**Change in volume per atom and maximum gap near the Fermi level of point defects in crystals that contain scandium**

We collect here the change in volume per atom and maximum gap near the Fermi level of 8 point defects in crystals that contain scandium. r2SCAN calculations in VASP provide every value.

```
crystal,crystal structure,defect,change in volume (%),max. gap near the Fermi level (eV)
Sc4AlN5,Immm,10% O,-0.33,0.877
ScIn3N4,Pm,25% C,2.31,0.553
ScGa5N6,R3,"P-doped, cell of 24 atoms",5.45,2.062
YSc2In2N5,R3m,16.7% Zr,0.27,1.026
YSc6N7,C2/m,7.14% S,3.37,0.477
ScAlN2,R-3m,"Si-doped, cell of 32 atoms",-0.95,0.829
MgScSe2I,I-4m2,"Ti-doped, cell of 25 atoms",-0.90,1.135
Y2Sc5N7,R-3m,14.3% O,-0.68,0.507
```

YSc6N7 with 7.14% S has the smallest maximum gap near the Fermi level of the set and P-doped ScGa5N6 the largest, with 0.477 eV and 2.062 eV. Knowing the maximum gap near the Fermi level of a crystal here tells little about its change in volume per atom.